For 12 crystals of space group R3m, the volume per atom, effective electron mass and density are given in the following table. The values were obtained from calculations with LDA in VASP. Unlike the other values, the mean atomic mass is not a calculated result. It is taken from the formula.

```
crystal,volume per atom (Å³),electron mass (mₑ),mean atomic mass (u),density (g/cm³)
Al5Sb2As2P,24.401,0.347,56,3.806
Sc2AlIn2N5,10.911,0.400,42,6.340
MgZn4S5,19.272,0.180,45,3.844
MgPbS2,26.906,0.513,74,4.561
MoS2,16.945,0.579,53,5.229
B4Sb2AsP,14.982,0.318,49,5.440
MgZn3PbS5,21.569,0.926,59,4.527
SrTiO3,11.546,0.523,37,5.278
MgGeN2,11.674,0.137,31,4.443
AlGa4As5,22.184,0.042,68,5.093
Ga4InN5,11.860,0.130,46,6.493
ZrHfNi2Sn2,18.022,0.505,104,9.591
```

No clear relation between mean atomic mass and effective electron mass can be seen in this table. The 4 crystals that contain sulfur have a mean effective electron mass of 0.549 mₑ. For the others, a mean of 0.300 mₑ is found.